**Mean nearest-neighbour distance and effective hole mass for a set of crystals that contain bismuth**

The table lists 11 crystals that contain bismuth. For each one it gives the mean nearest-neighbour distance and effective hole mass. All values were calculated with r2SCAN in VASP.

```
crystal                mean nearest-neighbour distance (Å)  hole mass (mₑ)
Ge2Bi2S5 (Cm)                                         2.51            0.60
Ba2NbBiO6 (I4/m)                                      2.19            0.39
K2AgBiCl6 (Fm-3m)                                     2.88            0.41
Cs2AgBiI5Br (I4mm)                                    3.20            0.36
CsBiF4 (R-3m)                                         2.43            1.91
ScInBi2O6 (R3)                                        2.13            3.23
GaBiO3 (I4/mcm)                                       2.06            1.53
Ge2Bi2O7 (Fd-3m)                                      2.01            2.69
Cs2AgBiI2Br4 (I4/mmm)                                 3.11            0.34
BiBr3 (P6_3/m)                                        2.92            0.84
ZrCoBi (half-Heusler)                                 2.68            1.18
```

At the top for mean nearest-neighbour distance stands Cs2AgBiI5Br, with 3.20 Å. At the bottom stands Ge2Bi2O7, with 2.01 Å. The mean nearest-neighbour distance and the effective hole mass tend to move in opposite directions. Where the mean nearest-neighbour distance is larger, the effective hole mass is usually smaller. Not every crystal fits. BiBr3 has a larger mean nearest-neighbour distance than Ba2NbBiO6, 2.92 Å against 2.19 Å. Yet its effective hole mass is larger, 0.84 mₑ against 0.39 mₑ.